## Results for crystals of space group I-4m2 that contain nitrogen: elastic constant C13, formation energy and elastic constant C11

This table collects our PET-OMAD-S results for the elastic constant C13, formation energy and elastic constant C11 of 12 crystals of space group I-4m2 that contain nitrogen. We run all calculations in UPET 0.3.1.

\begin{tabular}{lrrr}
\hline
crystal & C13 (GPa) & formation energy (eV/atom) & C11 (GPa) \\
\hline
Au4NCl & 90.64 & 0.57 & 107.22 \\
AlIn2Sb2N & 52.09 & 0.14 & 94.57 \\
AlIn2As2N & 59.56 & -0.09 & 140.26 \\
Ga3BiN2 & 59.43 & -0.16 & 173.15 \\
AlIn6N7 & 118.39 & -0.19 & 231.13 \\
Al2SbP2N & 79.75 & -0.22 & 124.28 \\
Ga5SbN4 & 77.51 & -0.33 & 206.01 \\
Al2InP2N & 81.88 & -0.47 & 167.06 \\
Ti2Mo2CN & 136.40 & -0.70 & 417.88 \\
TaMoN & 196.53 & -0.76 & 533.49 \\
ScAl2In2N5 & 131.24 & -0.87 & 271.58 \\
TiAlN & 139.08 & -0.93 & 238.30 \\
\hline
\end{tabular}

AlIn2Sb2N gives the lowest elastic constant C11 we find in this table, 94.57 GPa, while TaMoN gives the highest elastic constant C11, 533.49 GPa. We see formation energy and elastic constant C11 move in opposite directions in most rows: a crystal with a higher formation energy usually has a lower elastic constant C11. AlIn6N7 and Al2InP2N go against this tendency: AlIn6N7 has the higher formation energy (−0.19 eV/atom against −0.47 eV/atom), yet its elastic constant C11 is higher, 231.13 GPa against 167.06 GPa.